Data brief: lattice parameter c, phonon-limited resistivity at 300 K, electron–phonon coupling constant and c-axis product of resistivity and mean free path of crystals of space group P-3m1

The table lists the lattice parameter c, phonon-limited resistivity at 300 K, electron–phonon coupling constant and c-axis product of resistivity and mean free path of 8 crystals of space group P-3m1, calculated with r2SCAN in the unnamed code.

| crystal | c (Å) | resistivity from phonons at 300 K (μΩ cm) | electron–phonon coupling λ | c-axis product of resistivity and mean free path (×10⁻¹⁶ Ω m²) |
|---|---|---|---|---|
| Ti3MoGe2 | 5.310 | 65 | 0.69 | 9.8 |
| Hf3CN2 | 7.899 | 14 | 0.65 | 9.4 |
| Zr3CN2 | 8.012 | 16 | 0.65 | 9.2 |
| Ti3CN2 | 7.388 | 17 | 0.61 | 7.8 |
| Ti3MoSi2 | 5.244 | 54 | 0.58 | 10.8 |
| Ti3Cu2Mo | 5.334 | 44 | 0.53 | 9.9 |
| Sc2ZrN3 | 7.844 | 18 | 0.40 | 30.7 |
| Sc2TiN3 | 7.648 | 24 | 0.39 | 32.5 |

The c-axis product of resistivity and mean free path of Sc2TiN3 is the largest in the table, at 32.5 ×10⁻¹⁶ Ω m², and that of Ti3CN2 the smallest, at 7.8 ×10⁻¹⁶ Ω m². As a tendency, a larger electron–phonon coupling constant goes with a smaller c-axis product of resistivity and mean free path. For Ti3MoGe2 and Ti3CN2 the order is different: Ti3MoGe2 has the larger electron–phonon coupling constant (0.69 versus 0.61), while its c-axis product of resistivity and mean free path (9.8 ×10⁻¹⁶ Ω m²) is larger than that of Ti3CN2 (7.8 ×10⁻¹⁶ Ω m²). Splitting the table, the 3 crystals that contain carbon give a mean c-axis product of resistivity and mean free path of 8.8 ×10⁻¹⁶ Ω m², and the rest give 18.7 ×10⁻¹⁶ Ω m². Along the series Ti3CN2 7.8 ×10⁻¹⁶ Ω m², Zr3CN2 9.2 ×10⁻¹⁶ Ω m², Hf3CN2 9.4 ×10⁻¹⁶ Ω m², where one element moves down its group, the c-axis product of resistivity and mean free path rises at every step.